### Calculated shear modulus, formation energy and effective electron mass of crystals of space group I4/mmm

Calculations with PBEsol in the unnamed plane-wave code gave the shear modulus, formation energy and effective electron mass of 7 crystals of space group I4/mmm, which are listed in the table.

| crystal | shear modulus (GPa) | formation energy (eV/atom) | electron mass (mₑ) |
|---|---|---|---|
| Li5BrCl4 | 22.20 | -1.84 | 0.44 |
| Ba3In2O6 | 38.37 | -2.23 | 0.31 |
| Ba4ZrHfPb2O12 | 83.31 | -2.58 | 0.20 |
| K5Sr2Sb3 | 10.60 | -0.61 | 0.16 |
| Ba3Lu2O6 | 41.07 | -3.07 | 1.14 |
| Ba3Ga2O6 | 48.35 | -2.40 | 0.34 |
| Na5BrCl4 | 14.44 | -1.81 | 0.37 |

The formation energy mostly fell as the shear modulus rose across the table. Ba4ZrHfPb2O12 (shear modulus 83.31 GPa, formation energy -2.58 eV/atom) and Ba3Lu2O6 (shear modulus 41.07 GPa, formation energy -3.07 eV/atom) did not fit: the crystal with the higher shear modulus had the higher formation energy.

Averaged over the 4 crystals that contain oxygen, the shear modulus was 52.77 GPa, against 15.75 GPa for the rest. Across the table, the shear modulus ranged from 10.60 GPa for K5Sr2Sb3 to 83.31 GPa for Ba4ZrHfPb2O12.